## Table of density of states near the Fermi level, density and volume per atom for crystals of two elements

The table lists 10 crystals of two elements with their density of states near the Fermi level, density and volume per atom. Every value comes from my r2SCAN-L calculations in VASP 6.6.1.

```
crystal             DOS within 0.2 eV of the Fermi level (states/eV per atom)  density (g/cm³)  volume per atom (Å³)
Ta3Ir (Pm-3n)                                                             0.4             17.8                17.169
HfW2 (cubic Laves)                                                        0.4             16.5                18.326
AlAu2 (I4/mmm)                                                            0.2             13.9                16.739
InAg2 (Cmcm)                                                              0.3              9.4                19.404
Cr3Rh (Pm-3n)                                                             1.6              8.8                12.155
In2Ag (P4/mmm)                                                            0.4              7.9                23.610
V7Ru (Im-3m)                                                              1.4              7.1                13.319
MoSi2 (Cmcm)                                                              0.4              6.1                13.698
Ti2C (CdI2 type)                                                          0.8              4.5                13.237
Al5Ag (C2/m)                                                              0.4              4.1                16.197
```

The density of states near the Fermi level ranges from 0.2 states/eV per atom for AlAu2 up to 1.6 states/eV per atom for Cr3Rh. Where the volume per atom is larger, the density of states near the Fermi level is mostly lower.

An exception I noticed is In2Ag: its volume per atom of 23.610 Å³ is above the 16.739 Å³ of AlAu2, but its density of states near the Fermi level, 0.4 states/eV per atom, is higher than the 0.2 states/eV per atom I get for AlAu2. With a volume per atom of 13.319 Å³, V7Ru is close to Ti2C at 13.237 Å³. Their densities of states near the Fermi level, though, are 1.4 states/eV per atom and 0.8 states/eV per atom.